# Crystals of two elements: volume per atom, net spin moment per atom and density

7 crystals of two elements were calculated with LDA in SIESTA 5.4.2. The table gives their volume per atom, net spin moment per atom and density. The mean atomic mass is not a calculated result. It follows from the formula.

```
crystal  structure  volume per atom (Å³)  net moment per atom (μB)  density (g/cm³)  mean atomic mass (u)
CoO      rock salt                   8.5                       1.1            7.318                  37.5
CoNi        P4/nmm                  10.0                       1.1            9.760                  58.8
Fe4Co       I4/mmm                  10.6                       2.2            8.867                  56.5
VO2           C2/m                  10.8                       0.3            4.241                  27.6
CoW      CsCl type                  12.7                       0.0           15.895                 121.4
TaFe     CsCl type                  13.5                       0.4           14.608                 118.4
NiAu          R-3m                  13.7                       0.2           15.452                 127.8
```

Fe4Co has the largest net spin moment per atom in the table, 2.2 μB, and CoW the smallest, 0.0 μB. A larger volume per atom tends to go with a smaller net spin moment per atom in this set. The trend breaks for Fe4Co and CoO. Although the volume per atom of Fe4Co is larger, at 10.6 Å³ against 8.5 Å³, its net spin moment per atom of 2.2 μB is larger than the 1.1 μB of CoO. Mean net spin moment per atom: 1.1 μB for the 4 entries that contain cobalt, 0.3 μB for the rest. With volumes per atom of 10.6 Å³ and 10.8 Å³, Fe4Co and VO2 are almost equal in volume per atom, while their net spin moments per atom of 2.2 μB and 0.3 μB differ clearly.